Listed below are the electron affinity and band gap of 9 sheets that contain cadmium, each of them calculated at the HSE06 level with VASP. Before these calculations were carried out, the crystal structures had been relaxed with a different method, PBE+D3(BJ).

| crystal | form | electron affinity (eV) | band gap (eV) |
|---|---|---|---|
| CdF2 | parallel, F over a deeper F | 4.86 | 5.485 |
| MgCdCl4 | 3 layers | 3.38 | 5.458 |
| CdCl2 | turned 180°, Cl over Cl | 3.71 | 5.229 |
| MgCdBr2Cl2 | single layer | 3.20 | 4.922 |
| CdBr2 | single layer | 3.52 | 4.524 |
| CdI2 | 3 layers | 3.64 | 3.276 |
| ZnCdP2S6 | 2 layers | 3.56 | 3.251 |
| CdPbI4 | 2 layers | 3.60 | 3.048 |
| Cd2AsI | single layer | 3.50 | 1.073 |

Of all the crystals listed, CdF2 shows the largest band gap (5.485 eV), while the smallest band gap belongs to Cd2AsI (1.073 eV). No clear relation between the electron affinity and the band gap emerges from these results. ZnCdP2S6 and Cd2AsI share almost the same electron affinity (3.56 eV as against 3.50 eV), and yet the band gap of ZnCdP2S6, 3.251 eV, stands clearly apart from the 1.073 eV of Cd2AsI.